The table lists the ionisation energy and effective electron mass of 11 single layers, calculated with r2SCAN+rVV10 in VASP. Structures come from a prior relaxation with PBEsol.

```
crystal	ionisation energy (eV)	electron mass (mₑ)
B2CS	4.9	0.458
BiSbTe3	5.3	0.109
Bi5SbTe9	5.4	0.108
GaTe	5.6	0.277
BiSbSe3	5.7	0.131
BiSbS3	6.1	0.175
GaSe	6.1	0.171
ZrPtS4	6.3	0.727
GaS	6.6	0.565
ZrSnS4	6.9	0.767
ZrSn2S6	6.9	0.666
```

At 0.767 mₑ, the effective electron mass of ZrSnS4 is the largest in the set, and at 0.108 mₑ, that of Bi5SbTe9 is the smallest. The effective electron mass and the ionisation energy mostly rise together across the table. The tendency fails for B2CS and BiSbSe3. Although B2CS has the larger effective electron mass, 0.458 mₑ against 0.131 mₑ, its ionisation energy of 4.9 eV is lower than the 5.7 eV of BiSbSe3. The comparison of GaTe with GaSe gives one more exception. Although GaTe has the larger effective electron mass (0.277 mₑ against 0.171 mₑ), its ionisation energy is lower than that of GaSe (5.6 eV against 6.1 eV). The 3 crystals that contain zirconium have a mean effective electron mass of 0.720 mₑ, the others one of 0.249 mₑ.